Calculations with PBE in VASP were made for 9 crystals that contain platinum, and the formation energy, Fermi velocity, net spin moment per atom and density of states near the Fermi level obtained from them are listed below.

```
crystal	structure	formation energy (eV/atom)	mean Fermi velocity (×10⁵ m/s)	net moment per atom (μB)	DOS within 0.2 eV of the Fermi level (states/eV per atom)
GdZnHgPt	F-43m	-0.528	6.876	1.8	0.571
GaFeNiPt	F-43m	-0.268	2.900	0.8	0.948
Fe2PdPt	P4/mmm	-0.147	4.579	1.6	0.663
CoCuPt2	P-6m2	-0.082	3.536	0.6	1.033
FeNiPt	P3m1	-0.066	3.930	1.2	0.896
Ni2PdPt	P4/mmm	-0.038	2.633	0.5	1.510
CoAuPtSn	F-43m	0.068	3.393	0.4	0.977
CoAgPdPt	Pmmm	0.128	2.759	0.7	1.210
FePt2Ir	Heusler	0.181	2.943	0.8	1.252
```

The density of states near the Fermi level ranged from 0.571 states/eV per atom for GdZnHgPt to 1.510 states/eV per atom for Ni2PdPt. As a tendency, the density of states near the Fermi level decreased across the table as the Fermi velocity increased. An exception was found in CoCuPt2 and GaFeNiPt. Although the Fermi velocity was higher for CoCuPt2 (3.536 ×10⁵ m/s) than for GaFeNiPt (2.900 ×10⁵ m/s), the density of states near the Fermi level of CoCuPt2 was higher: 1.033 states/eV per atom against 0.948 states/eV per atom.